Calculated volume per atom, formation energy, elastic constant C13 and minimum optical phonon frequency of crystals of space group I4/mmm

The volume per atom, formation energy, elastic constant C13 and minimum optical phonon frequency of 13 crystals of space group I4/mmm appear in the table that follows. They come from calculations with PBEsol, carried out in the unnamed plane-wave code.

| crystal | volume per atom (Å³) | formation energy (eV/atom) | C13 (GPa) | min. optical phonon at Γ (cm⁻¹) |
|---|---|---|---|---|
| NbW8 | 15.86 | −0.03 | 194.87 | 124.54 |
| V7Ru | 12.88 | −0.18 | 159.64 | 160.35 |
| TaAl2Ru | 15.05 | −0.18 | 157.03 | 130.18 |
| AlCu5Au2 | 13.13 | −0.11 | 156.08 | 62.94 |
| Co2Ni3Si10 | 12.71 | −0.53 | 145.16 | 99.67 |
| Nb2W2C3 | 11.77 | −0.25 | 130.07 | 106.53 |
| Ta3NbC4 | 10.96 | −0.67 | 121.08 | 139.24 |
| ZrTi2N3 | 10.27 | −1.86 | 116.54 | 189.10 |
| ThRu2Sn2 | 21.10 | −0.30 | 105.48 | 36.88 |
| InAu4Sn2Sb | 22.46 | −0.12 | 45.91 | 21.13 |
| LaMg2Zn2 | 22.32 | −0.21 | 45.26 | 95.31 |
| SrGe4 | 22.23 | −0.24 | 41.18 | 60.77 |
| K2Na3F5 | 15.28 | −2.66 | 16.82 | 61.86 |

Looking down the minimum optical phonon frequency column, the values run from 21.13 cm⁻¹ for InAu4Sn2Sb up to 189.10 cm⁻¹ for ZrTi2N3. The volume per atom and the minimum optical phonon frequency broadly move in opposite directions: the crystals with a larger volume per atom are, for the most part, those with a lower minimum optical phonon frequency. Compare NbW8 with AlCu5Au2: NbW8 has the larger volume per atom, 15.86 Å³ as against 13.13 Å³, and yet its minimum optical phonon frequency (124.54 cm⁻¹) is higher than that of AlCu5Au2 (62.94 cm⁻¹). Comparing TaAl2Ru with Co2Ni3Si10 gives another exception. Although TaAl2Ru has the larger volume per atom, at 15.05 Å³ against 12.71 Å³, its minimum optical phonon frequency of 130.18 cm⁻¹ is higher than the 99.67 cm⁻¹ found for Co2Ni3Si10. A near match in volume per atom between TaAl2Ru and K2Na3F5 (15.05 Å³ against 15.28 Å³) does not carry over to the minimum optical phonon frequency, which is 130.18 cm⁻¹ for TaAl2Ru and 61.86 cm⁻¹ for K2Na3F5.